### Computed surface energy, electron affinity and minimum direct gap for a set of films that contain silicon

This entry collects the surface energy, electron affinity and minimum direct gap of 10 films that contain silicon. The values are results of LDA calculations performed with Quantum ESPRESSO.

```
crystal,crystal structure,film,surface energy (J/m²),electron affinity (eV),minimum direct gap (eV)
HfSiO4(110),I4_1/amd,9.2 Å,1.630,3.68,4.502
Sc2TiSiO7(010),Cm,4.3 Å,1.595,2.38,3.335
SiO2(110),I-4,12.3 Å,1.852,4.30,3.827
SiGeN2O(010),Cc,11.2 Å,2.082,4.44,2.459
Si2Ge5C(11-20),P3m1,9.4 Å,0.956,4.67,0.279
ZnSiN2(11-20),R3m,7.6 Å,1.481,4.50,1.256
Si3N4(0001),P6_3/m,5.8 Å,3.031,4.08,2.332
SiGeO4(001),P-42_1m,11.1 Å,2.850,5.53,1.099
LiSi2N3(110),Cmc2_1,13.7 Å,1.981,2.21,3.813
MgSiO3(10-11),R-3,3.9 Å,1.862,2.66,2.935
```

Of the crystals in the table, Si3N4(0001) has the highest surface energy, at 3.031 J/m², and Si2Ge5C(11-20) the lowest, at 0.956 J/m². For the crystals listed, knowledge of the electron affinity gives little indication of the surface energy.